Listed here are the formation energy and elastic constant C12 of 14 crystals that contain selenium, each value calculated with PBE+D3 in SIESTA.

```
crystal            formation energy (eV/atom)  C12 (GPa)
BiSbTe2Se (R3m)                         −0.24      24.54
Sb2TeSeS (R3m)                          −0.26      25.03
Zn2TeSe (P3m1)                          −0.40      39.03
Cd4TeSe3 (P-43m)                        −0.48      45.26
Zn4TeSe3 (P-43m)                        −0.53      51.79
GaInSe2 (R3m)                           −0.58      23.54
Li2Ag2TeSe (P4mm)                       −0.59      20.46
Na2Ag2TeSe (P4mm)                       −0.60      17.19
K2Ag2TeSe (P4mm)                        −0.68       5.95
Bi2SeO2 (R-3m)                          −0.73      53.19
MgZnSe2 (R3m)                           −0.95      43.51
Mg4TeSe3 (P-43m)                        −1.17      39.92
Ca3Se2S (P-6m2)                         −2.19      33.03
Ba3Se2S (P-6m2)                         −2.24      32.06
```

In this table the highest elastic constant C12 belongs to Bi2SeO2, with 53.19 GPa, and the lowest elastic constant C12 to K2Ag2TeSe, with 5.95 GPa. Sorting the crystals by formation energy does not bring their elastic constant C12 into any recognisable order.